## Results for crystals of space group Immm: mean nearest-neighbour distance and density

Calculations with PET-OMat-S in UPET give the mean nearest-neighbour distance and density of 9 crystals of space group Immm, collected in the table. Unlike the other columns, the mean atomic mass comes directly from the formula, not from the calculations.

| crystal | mean atomic mass (u) | mean nearest-neighbour distance (Å) | density (g/cm³) |
|---|---|---|---|
| CoIr2 | 148 | 2.621 | 18.46 |
| ZrTa2C3 | 82 | 2.252 | 11.53 |
| Ge3SeS2 | 60 | 2.726 | 4.75 |
| Co2Ni3 | 59 | 2.457 | 9.06 |
| ZrMo2N3 | 54 | 2.140 | 8.20 |
| Zn2SnO3 | 50 | 2.155 | 6.60 |
| Nb2VN3 | 46 | 2.139 | 7.44 |
| Mg2TaO3 | 46 | 2.096 | 7.45 |
| Zr2Ti2CrN5 | 40 | 2.147 | 6.24 |

The largest mean nearest-neighbour distance belongs to Ge3SeS2 (2.726 Å), the smallest to Mg2TaO3 (2.096 Å). A larger mean nearest-neighbour distance mostly goes with a higher mean atomic mass. Compared with Nb2VN3, Zr2Ti2CrN5 has a larger mean nearest-neighbour distance, 2.147 Å against 2.139 Å, and nevertheless a lower mean atomic mass, 40 u against 46 u.